We ran r2SCAN calculations in GPAW 26.7.0 for 8 films with (111) faces. The table gives the resulting ionisation energy, band gap and electron affinity for each of them. All calculations start from structures relaxed earlier with PBE.

```
crystal	crystal structure	film	ionisation energy (eV)	band gap (eV)	electron affinity (eV)
Ge(111)	diamond	6.7 Å, H-capped	4.8	0.826	4.009
CsRbS(111)	–	9 Å, Cs at the surface	2.5	1.967	0.561
SrH2(111)	fluorite	10.2 Å	4.4	2.045	2.353
RbNaS(111)	–	9 Å, Na at the surface	4.3	2.087	2.198
Rb2S(111)	–	9 Å, Rb at the surface	3.0	2.165	0.818
RbKS(111)	–	9 Å, K at the surface	3.4	2.334	1.101
C(111)	diamond	14.4 Å, H-capped	3.5	3.051	0.489
Li2O(111)	antifluorite	13.4 Å	4.1	3.435	0.710
```

At the top of the range, the electron affinity of Ge(111) is largest, at 4.009 eV. At the bottom sits C(111), with 0.489 eV. Sorting the table by ionisation energy shows that the electron affinity mostly increases along with it, in the sense that a higher ionisation energy tends to go with a larger electron affinity. An exception to this trend shows up with C(111) and Rb2S(111). Although C(111) has the higher ionisation energy of the two (3.5 eV against 3.0 eV), its electron affinity is smaller, at 0.489 eV against 0.818 eV. We also see an exception in Li2O(111) compared with RbKS(111). At 4.1 eV, Li2O(111) has a higher ionisation energy than RbKS(111) (3.4 eV), but a smaller electron affinity (0.710 eV against 1.101 eV).